### The formation energy and mean nearest-neighbour distance of crystals that contain silver from calculation

Each row of the table is one of 8 crystals that contain silver. The columns give the formation energy and mean nearest-neighbour distance. All entries were obtained with PBEsol in Quantum ESPRESSO.

```
crystal,structure,formation energy (eV/atom),mean nearest-neighbour distance (Å)
KAgH2O2,Pm,-0.903,1.462
AgAuF4,I4/mcm,-1.109,2.038
YAgO2,P6_3/mmc,-2.321,2.090
Mg2Ag2CO,R3m,-0.009,2.218
Ag2GeS3,Cc,-0.235,2.304
LiAgSe,half-Heusler,-0.643,2.657
In2Ag2Au3Sn3,Pm,-0.057,2.837
InCd2Ag,F-43m,0.073,2.992
```

The highest formation energy in the table belongs to InCd2Ag, with 0.073 eV/atom. The lowest belongs to YAgO2, with -2.321 eV/atom. In most pairs of crystals, the one with the larger mean nearest-neighbour distance also has the higher formation energy. YAgO2 and KAgH2O2 go against this tendency. YAgO2 has the larger mean nearest-neighbour distance, 2.090 Å against 1.462 Å. Yet its formation energy is lower, -2.321 eV/atom against -0.903 eV/atom. Taken together, the 3 crystals that contain oxygen average -1.078 eV/atom in formation energy. The remaining crystals average -0.394 eV/atom.